Below are 11 crystals that contain sulfur. For each, the table gives formation energy, density and maximum zone-centre phonon frequency without LO shift, calculated with PET-MAD-S 1.6 in UPET.

```
crystal            formation energy (eV/atom)  density (g/cm³)  max. phonon at Γ, no LO shift (cm⁻¹)
Al4Se2SI (Cm)                           -0.39             2.92                                518.11
Mg4TeSeS2 (P3m1)                        -1.44             2.93                                392.83
TaInS2 (P6_3/mmc)                       -1.03             7.15                                371.77
MgZn3Se2S2 (P3m1)                       -1.10             4.19                                369.51
Zr2TiSnS8 (C2/m)                        -1.39             3.65                                348.92
Cu3SeS2 (P3m1)                          -0.26             5.09                                329.03
Zn2CdHg2S5 (Imm2)                       -0.65             5.78                                312.86
Cd4Pb4SeS7 (Cm)                         -0.65             5.65                                290.53
Cd2SnPb2S5 (R3m)                        -0.66             6.47                                258.27
Hg5TeS4 (I-4m2)                         -0.21             7.51                                248.32
HgPbS2 (R-3m)                           -0.39             8.23                                237.75
```

The highest density belongs to HgPbS2 (8.23 g/cm³). The lowest density belongs to Al4Se2SI (2.92 g/cm³). As a rule, a higher density goes with a lower maximum zone-centre phonon frequency without LO shift. Some crystals may not follow it. One exception is TaInS2 compared with Cu3SeS2. The density of TaInS2 is higher (7.15 g/cm³ against 5.09 g/cm³). Its maximum zone-centre phonon frequency without LO shift, 371.77 cm⁻¹, is still higher than the 329.03 cm⁻¹ of Cu3SeS2. Compare Al4Se2SI with Mg4TeSeS2. Their density values, 2.92 g/cm³ and 2.93 g/cm³, nearly match. Their maximum zone-centre phonon frequency without LO shift values, 518.11 cm⁻¹ and 392.83 cm⁻¹, clearly do not. Split the table in two. The 3 crystals that contain mercury average 7.17 g/cm³ in density, the others 4.76 g/cm³.